### Data for crystals of three elements: reflectance at 589 nm, median optical transition energy and extinction coefficient at 193 nm

Calculations with r2SCAN (shifted to the G0W0@r2SCAN gap) in VASP were performed for 13 crystals of three elements, and the resulting reflectance at 589 nm, median optical transition energy and extinction coefficient at 193 nm are collected in the table below. Unlike the other columns, the mean atomic mass was not calculated but derived from the formula.

```
crystal         structure  reflectance at 589 nm (%)  mean atomic mass (u)  median optical transition energy (eV)  extinction coefficient at 193 nm
Li3TaO4             I-43m                       9.06                    33                                  12.07                              0.00
Mg2AsP7                P1                      29.54                    34                                   5.33                              2.56
CuBS2               I-42d                      23.64                    35                                   6.56                              1.41
NaCdF3   cubic perovskite                       2.14                    38                                  15.69                              0.00
MgGeP2              I-42d                      26.93                    40                                   5.24                              2.59
Mn3WO6                R-3                      20.39                    44                                   7.00                              1.04
TlSbF8               Amm2                       4.33                    48                                  13.74                              0.15
CaWO4              I4_1/a                      10.38                    48                                  10.91                              0.01
MgSiAs2             I-42d                      28.20                    51                                   4.93                              2.44
RbCdF3   cubic perovskite                       3.17                    51                                  17.99                              0.00
W3MoO12              I4mm                      24.61                    52                                   5.37                              1.21
CaWS4              I4_1/a                      23.43                    59                                   5.40                              1.50
SrBi2O6             P-31m                      11.78                    67                                   9.00                              0.53
```

A mean extinction coefficient at 193 nm of 2.53 is found for the 3 crystals that contain magnesium, compared with 0.58 for the rest. For most entries, a higher extinction coefficient at 193 nm is accompanied by a lower median optical transition energy. An exception is found in Mg2AsP7 and MgSiAs2: Mg2AsP7 has the higher extinction coefficient at 193 nm of the two (2.56 against 2.44), yet its median optical transition energy is higher than that of MgSiAs2 (5.33 eV against 4.93 eV).